**Table: formation energy and volume per atom of crystals of space group P-6m2**

Here we look at 15 crystals of space group P-6m2. For each one the table gives formation energy and volume per atom, calculated with PBE+D3(BJ) using VASP.

| crystal | formation energy (eV/atom) | volume per atom (Å³) |
|---|---|---|
| PtMo3S8 | -0.6905 | 17.54 |
| ZrWTe2S2 | -0.6945 | 21.50 |
| InB2N3 | 0.1037 | 11.64 |
| WTeS | -0.4304 | 20.54 |
| NbGaS4 | -0.6414 | 18.22 |
| ZrHfS4 | -1.4763 | 21.48 |
| AlIn2N3 | 0.2302 | 18.10 |
| TaSbAs2F2 | -0.7746 | 17.57 |
| TaReS4 | -0.7942 | 17.89 |
| NbAsS4 | -0.4848 | 19.05 |
| TaW3S8 | -0.9908 | 17.73 |
| AlP2N3 | 0.0966 | 11.65 |
| CdPbSe2 | -0.2524 | 33.60 |
| AlGaAsN | 0.4471 | 19.87 |
| SnTeSe | -0.1040 | 27.33 |

The formation energy and the volume per atom show no clear relation in this table.